With VASP, the bulk modulus and volume per atom were computed at the PBEsol level for 11 crystals that contain tantalum, which are collected in the following table.

\begin{tabular}{lrr}
\hline
crystal & bulk modulus (GPa) & volume per atom (Å³) \\
\hline
Mg2ScTa (Pmm2) & 74 & 20.1 \\
Ta7In (Im-3m) & 198 & 17.9 \\
Ta3NbP4 (C2) & 216 & 15.5 \\
TaCoW2 (F-43m) & 262 & 14.9 \\
Ba2TaSnO6 (P4/mmm) & 135 & 14.5 \\
Ta2CdO6 (C2/m) & 116 & 13.3 \\
TaNbTl2O6 (P4/mmm) & 198 & 13.1 \\
TaGaO4 (I4\_1/amd) & 248 & 11.0 \\
Ta2NbCN2 (P-6m2) & 335 & 10.8 \\
TaN (rock salt) & 359 & 10.5 \\
Ti2TaC2N (P-3m1) & 299 & 10.1 \\
\hline
\end{tabular}

For most crystals in the table, a larger volume per atom is accompanied by a lower bulk modulus. Against this tendency, the bulk modulus of Ta3NbP4 (216 GPa) is higher than that of Ta2CdO6 (116 GPa), even though the volume per atom of Ta3NbP4 (15.5 Å³) is larger than that of Ta2CdO6 (13.3 Å³). Averaged over the 3 crystals that contain nitrogen, the volume per atom is 10.5 Å³. For the other crystals the average is 15.0 Å³. The largest volume per atom in the table is found for Mg2ScTa (20.1 Å³), the smallest for Ti2TaC2N (10.1 Å³). Calculations like these leave open whether all of the crystals can be made, and some of them exist only on paper.